Calculated minimum direct gap and formation energy for crystals of space group Fm-3m

This table records the minimum direct gap and formation energy obtained for 9 crystals of space group Fm-3m. All values were calculated with PBE in CP2K.

| crystal | minimum direct gap (eV) | formation energy (eV/atom) |
|---|---|---|
| WTeO6 | 0.3 | -1.211 |
| Sr2FeH6 | 1.4 | -0.498 |
| MgPb2TeO6 | 2.1 | -1.313 |
| TiSnPb2O6 | 2.3 | -1.759 |
| Na2YAuCl6 | 2.4 | -1.511 |
| CaPb2TeO6 | 2.5 | -1.381 |
| Cs2AgBiCl6 | 2.7 | -1.408 |
| Na6CdCl8 | 4.1 | -1.733 |
| K6CdCl8 | 4.1 | -1.875 |

As a tendency, the minimum direct gap was smaller for crystals with a higher formation energy. Against this tendency, the minimum direct gap of Cs2AgBiCl6 (2.7 eV) was larger than that of TiSnPb2O6 (2.3 eV), even though its formation energy was higher (-1.408 eV/atom against -1.759 eV/atom). At -0.498 eV/atom, Sr2FeH6 showed the highest formation energy of the table. K6CdCl8 showed the lowest formation energy, at -1.875 eV/atom. Although TiSnPb2O6 and Na6CdCl8 were nearly matched in formation energy (-1.759 eV/atom against -1.733 eV/atom), the minimum direct gap came out at 2.3 eV for TiSnPb2O6 and 4.1 eV for Na6CdCl8.